**Minimum direct gap, electron affinity, ionisation energy and surface energy across a set of films with (0001) faces**

For 12 films with (0001) faces, we calculated the minimum direct gap, electron affinity, ionisation energy and surface energy with r2SCAN, running VASP. Here is what came out.

| crystal | crystal structure | film | minimum direct gap (eV) | electron affinity (eV) | ionisation energy (eV) | surface energy (J/m²) |
|---|---|---|---|---|---|---|
| BeF2(0001) | P3_121 | 8.8 Å | 8.0 | 2.157 | 10.16 | 0.9 |
| SiO2(0001) | P3_221 | 9.1 Å | 4.5 | 4.288 | 8.70 | 2.6 |
| LaCl3(0001) | P6_3/m | 4.4 Å | 5.3 | 3.398 | 8.65 | 0.2 |
| GeO2(0001) | P3_221 | 9.5 Å | 4.3 | 4.419 | 8.63 | 0.8 |
| Sc2O3(0001) | P-3m1 | 11.1 Å | 4.5 | 2.964 | 7.31 | 0.6 |
| Ga2O3(0001) | R-3c | 9.0 Å | 3.5 | 3.529 | 7.02 | 1.3 |
| In2O3(0001) | R-3c | 7.4 Å | 2.1 | 4.646 | 6.73 | 1.3 |
| MgTiO3(0001) | R-3 | 9.2 Å | 4.2 | 1.913 | 6.04 | 1.2 |
| La2O3(0001) | P-3m1 | 6.0 Å | 4.5 | 1.393 | 5.79 | 0.8 |
| Zr2HfS6(0001) | P-3m1 | 8.7 Å | 1.0 | 4.710 | 5.69 | 0.7 |
| ScInO3(0001) | R-3 | 4.8 Å | 2.6 | 2.952 | 5.52 | 1.4 |
| Bi(0001) | R-3m | 3.9 Å | 0.7 | 4.103 | 4.83 | 0.2 |

Put side by side, the ionisation energy and surface energy values show no clear pattern. For the 8 crystals that contain oxygen, the surface energy comes to 1.2 J/m² on average, against 0.5 J/m² for the remaining ones.